We ran SevenNet-0 calculations in SevenNet 0.13.0 for 12 crystals of space group I-42d. The table shows the resulting elastic constant C44 and shear modulus.

```
crystal  C44 (GPa)  shear modulus (GPa)
Ga2GeSe       13.1                 11.8
CdGeAs2       14.9                 12.1
LiGaSe2       21.5                 14.7
CdSiAs2       21.4                 17.4
MgSiAs2       23.4                 19.7
MgSiP2        32.9                 25.4
GaBAs2        39.1                 31.8
ZnBeS2        50.9                 38.4
Si2PbN4       85.6                 56.5
MgGeN2       113.7                 72.3
MgSiN2       146.3                 87.0
BeGeN2       167.4                116.0
```

The shear modulus is highest for BeGeN2 (116.0 GPa) and lowest for Ga2GeSe (11.8 GPa). Crystals with a higher elastic constant C44 tend to have a higher shear modulus as well. Take LiGaSe2 and CdSiAs2. The elastic constant C44 of LiGaSe2 is higher (21.5 GPa vs. 21.4 GPa), but its shear modulus is lower (14.7 GPa vs. 17.4 GPa). This goes against the trend. Down one group, with all else fixed: MgSiN2 87.0 GPa, MgSiP2 25.4 GPa, MgSiAs2 19.7 GPa. The shear modulus decreases at each step.